Volume per atom and maximum zone-centre phonon frequency without LO shift of crystals of space group Cmmm

Here is a table of 9 crystals of space group Cmmm with their volume per atom and maximum zone-centre phonon frequency without LO shift, all calculated with PBE in VASP.

```
crystal  volume per atom (Å³)  max. phonon at Γ, no LO shift (cm⁻¹)
TiSi                     14.6                                   352
InAsO4                   11.5                                   738
Fe5Ni                    11.6                                   298
NbRuO4                   11.5                                   664
Mg3GeO4                  10.7                                   535
VGeO4                     9.9                                   762
CrWSi4                   12.9                                   452
NbSi                     15.9                                   395
MnPbO4                   12.1                                   638
```

On the whole, the volume per atom goes down as the maximum zone-centre phonon frequency without LO shift goes up: where the maximum zone-centre phonon frequency without LO shift is higher, the volume per atom is usually smaller. An example that does not fit is CrWSi4 against Fe5Ni: 452 cm⁻¹ against 298 cm⁻¹ in maximum zone-centre phonon frequency without LO shift, but 12.9 Å³ against 11.6 Å³ in volume per atom, so the volume per atom of CrWSi4 is larger. Among the crystals, 5 contain oxygen. Their average maximum zone-centre phonon frequency without LO shift is 667 cm⁻¹, against 374 cm⁻¹ for the rest of the table.